**Distance to the site's neighbours, substitution energy, density of states near the Fermi level and change in volume per atom of point defects in crystals that contain niobium**

So what's in the table: 17 point defects in crystals that contain niobium, with distance to the site's neighbours, substitution energy, density of states near the Fermi level and change in volume per atom for each, worked out using PBEsol in the unnamed code.

```
crystal       crystal structure                      defect  mean distance to neighbours (Å)  substitution energy (eV)  DOS within 0.4 eV of the Fermi level (states/eV per atom)  change in volume (%)
Ta2NbP3                    Amm2  Ti-doped, cell of 30 atoms                             2.50                    -0.079                                                       0.29                 -0.13
NbAl3                    I4/mmm  Ni-doped, cell of 36 atoms                             2.77                     1.061                                                       0.36                 -0.55
Hf2Ta3NbN6                P-6m2  Sb-doped, cell of 48 atoms                             2.34                     6.665                                                       0.30                  1.46
Nb2AlC                 P6_3/mmc  Pb-doped, cell of 32 atoms                             3.01                     1.070                                                       0.37                  1.47
TaNbC2                     Pmma   W-doped, cell of 32 atoms                             2.18                     1.125                                                       0.41                 -0.51
NbN                     WC type  Pt-doped, cell of 36 atoms                             2.39                     4.658                                                       0.16                  0.47
ZrNb3C4                    R-3m   W-doped, cell of 32 atoms                             2.22                     2.125                                                       0.35                 -1.45
NbSi3C4                    P3m1   P-doped, cell of 32 atoms                             2.33                     0.469                                                       0.30                  2.28
Ta3Nb2VC3                  P3m1  Ti-doped, cell of 36 atoms                             2.13                    -0.205                                                       0.45                 -0.39
ZrTaNb2N4                  P3m1  Ti-doped, cell of 32 atoms                             2.18                    -1.080                                                       0.27                 -0.57
TiNb2Mo4                   Fmm2  Hf-doped, cell of 28 atoms                             2.99                     0.341                                                       0.85                  0.69
Zr2HfTi2NbN6               Amm2   V-doped, cell of 24 atoms                             2.14                     1.690                                                       0.44                 -2.61
Nb2GaC                 P6_3/mmc  Ge-doped, cell of 32 atoms                             2.95                    -0.031                                                       0.41                 -0.11
TaNb5N6                      Cm  Sn-doped, cell of 36 atoms                             2.37                     5.165                                                       0.25                  1.71
TaNb4N5                   P-6m2  Ti-doped, cell of 40 atoms                             2.20                    -0.546                                                       0.21                 -0.56
TaNb3C4                    Pmm2  Mo-doped, cell of 32 atoms                             2.23                     1.139                                                       0.23                 -0.50
ZrNbN2                    P-6m2   O-doped, cell of 36 atoms                             2.27                    -1.170                                                       0.37                  0.14
```

There's no obvious trend connecting substitution energy with density of states near the Fermi level in these data. Of all the crystals listed, Hf-doped TiNb2Mo4 comes out with the highest density of states near the Fermi level, 0.85 states/eV per atom, while Pt-doped NbN has the lowest, 0.16 states/eV per atom.

The defect energies are for neutral defects, with atoms exchanged with the pure elements.